The table below lists Young's modulus and refractive index for 14 crystals that contain potassium. All values were calculated with PBEsol in VASP 6.6.1.

```
crystal           structure  Young's modulus (GPa)  long-wavelength refractive index
K2IBrO6                 R3m                   36.9                             1.868
KInSe2               I4/mcm                   34.3                             2.478
KZnF3      cubic perovskite                   95.4                             1.550
KI                CsCl type                   18.7                             1.842
KHF2                 I4/mcm                   38.3                             1.392
KNaTa2O6               Amm2                  298.6                             2.326
KLiMgTe2              I-4m2                   20.9                             2.269
K2CdCl4              I4/mmm                   24.1                             1.681
KNa7Se4               P-43m                   31.6                             1.979
K8SeS3                Pm-3m                   25.0                             1.794
K4Li4Te3S              I4mm                   32.5                             2.099
K5ICl4                 R-3m                   23.2                             1.593
K6ZnCdH10             I-42m                   29.8                             1.777
KPH2SeO3                 Cm                   36.0                             1.735
```

For refractive index, KInSe2 is at the top with 2.478. KHF2 is at the bottom with 1.392. Sorting by Young's modulus doesn't bring the refractive index into any clear order.